All values in this table were calculated with PBEsol, using VASP. It covers the elastic constant C33, transverse speed of sound and volume per atom of 13 crystals that contain zirconium.

```
crystal	C33 (GPa)	transverse speed of sound (km/s)	volume per atom (Å³)
Ce2ZrS6 (P-3m1)	94	2.3	21.468
Zr2NiAg (P4/mmm)	173	2.0	17.374
ZrTiPd2Sn2 (P-4m2)	196	2.7	20.105
Zr3Al3Cu2Pd (P-62m)	202	3.3	16.602
ZrSiC2 (P3m1)	226	3.4	13.177
ZrPdSi (P-62m)	253	3.3	16.137
Ba2ZrPbO6 (P4/mmm)	272	3.3	15.175
ZrTiCo2Sb2 (P-4m2)	290	3.2	17.354
ZrFe2Si2 (I4/mmm)	292	3.8	13.427
Ba2ZrTiO6 (P4/mmm)	319	4.1	13.661
BaNaZr2O6 (P4/mmm)	322	3.8	14.421
ZrTi2C3 (I4/mmm)	528	5.6	10.953
ZrN (rock salt)	585	4.6	11.809
```

ZrTi2C3 came out with the highest transverse speed of sound, 5.6 km/s. At the other end, Zr2NiAg gave 2.0 km/s. In most cases, the crystals with the larger volume per atom showed the lower transverse speed of sound. The trend did not hold for Ba2ZrTiO6 compared with ZrSiC2. Although Ba2ZrTiO6 had the larger volume per atom (13.661 Å³ versus 13.177 Å³), its transverse speed of sound (4.1 km/s) was higher than that of ZrSiC2 (3.4 km/s).